Calculations with PET-OMat-S in UPET gave the minimum optical phonon frequency, bulk modulus and Debye temperature of the 18 crystals of space group Pmmm listed here.

| crystal | min. optical phonon at Γ (cm⁻¹) | bulk modulus (GPa) | elastic Debye temperature (K) |
|---|---|---|---|
| RhIrWMo | 104 | 297.47 | 420 |
| Hf2TiNbN4 | 97 | 275.15 | 529 |
| Ta2Co3Ru3 | 101 | 241.34 | 406 |
| NbCoNiIr | 143 | 234.03 | 443 |
| Ni2AuIr | 87 | 192.32 | 312 |
| Ta2Al3Ru3 | 29 | 190.14 | 317 |
| AlAgPtRh | 78 | 173.77 | 276 |
| TiTaAlRu | 122 | 169.19 | 342 |
| AlCo2Ni | 201 | 168.96 | 452 |
| Fe2CoNi | 126 | 148.43 | 351 |
| Al4NiCu2Ru | 108 | 148.01 | 462 |
| HfNbSi2 | -85 | 142.31 | 351 |
| InAu2Pd | 65 | 123.07 | 173 |
| MnCo3 | 152 | 103.37 | 534 |
| MnFeNiPd | 135 | 90.19 | 356 |
| Mg3HgTe2Se2 | -35 | 49.54 | 201 |
| LiLaCdSb2 | 22 | 39.73 | 213 |
| Rb2Ge2I3Cl3 | -168 | 21.28 | 170 |

Crystals with a higher minimum optical phonon frequency mostly had a higher Debye temperature as well. One exception was MnFeNiPd: its minimum optical phonon frequency was higher than that of Hf2TiNbN4 (135 cm⁻¹ against 97 cm⁻¹), yet its Debye temperature was lower (356 K against 529 K). The comparison of AlAgPtRh with HfNbSi2 gave another exception. AlAgPtRh had the higher minimum optical phonon frequency, at 78 cm⁻¹ against -85 cm⁻¹, and yet its Debye temperature was lower, at 276 K against 351 K. For the phonon frequencies below, imaginary modes were recorded with a negative sign. The presence of such a mode showed that the structure did not correspond to a stable form.